Listed here are 17 films with (110) faces with their band gap, ionisation energy and electron affinity, calculated with LDA in GPAW. The crystal structures had been relaxed beforehand with r2SCAN.

| crystal | crystal structure | film | band gap (eV) | ionisation energy (eV) | electron affinity (eV) |
|---|---|---|---|---|---|
| C(110) | diamond | 18.9 Å, H-capped | 2.026 | 3.15 | 1.13 |
| TiCoBi(110) | half-Heusler | 8.4 Å | 0.254 | 4.49 | 4.23 |
| SnPbTe2(110) | P4/mmm | 6.4 Å | 0.798 | 4.51 | 3.71 |
| SnC(110) | zinc blende | 10.8 Å, H-capped | 1.629 | 4.62 | 2.99 |
| InSb(110) | zinc blende | 9.3 Å | 0.716 | 4.64 | 3.93 |
| PbS(110) | rock salt | 12.5 Å | 1.023 | 4.81 | 3.79 |
| SiGe(110) | zinc blende | 4.0 Å, H-capped | 2.182 | 5.00 | 2.82 |
| HgTe(110) | zinc blende | 9.2 Å | 0.681 | 5.18 | 4.50 |
| BAs(110) | zinc blende | 22.0 Å | 0.228 | 5.31 | 5.08 |
| HgSe(110) | zinc blende | 6.5 Å | 0.605 | 5.52 | 4.91 |
| RbBr(110) | rock salt | 12.4 Å | 3.481 | 5.61 | 2.13 |
| InCuSe2(110) | I-42d | 4.1 Å | 1.325 | 5.62 | 4.30 |
| SnSeS(110) | Imma | 8.0 Å | 0.573 | 5.80 | 5.22 |
| ZnSe(110) | zinc blende | 6.0 Å | 1.817 | 5.90 | 4.08 |
| ZnS(110) | zinc blende | 7.6 Å | 2.317 | 6.27 | 3.95 |
| ZnO(110) | zinc blende | 11.3 Å | 1.056 | 6.27 | 5.22 |
| HfSnS4(110) | Imma | 7.8 Å | 0.754 | 6.33 | 5.58 |

The largest band gap in the table is that of RbBr(110), 3.481 eV. The smallest is that of BAs(110), 0.228 eV. The band gap tends to be smaller in crystals whose electron affinity is larger. An exception is ZnO(110). Its electron affinity is larger than that of TiCoBi(110) (5.22 eV against 4.23 eV), but its band gap is larger: 1.056 eV against 0.254 eV. InCuSe2(110) and InSb(110) likewise depart from the trend. Of the two, InCuSe2(110) has the larger electron affinity (4.30 eV and 3.93 eV). The band gap of InCuSe2(110) (1.325 eV) is nonetheless larger than that of InSb(110) (0.716 eV). With almost equal electron affinities (3.93 eV and 3.95 eV), InSb(110) and ZnS(110) still differ in band gap: 0.716 eV against 2.317 eV.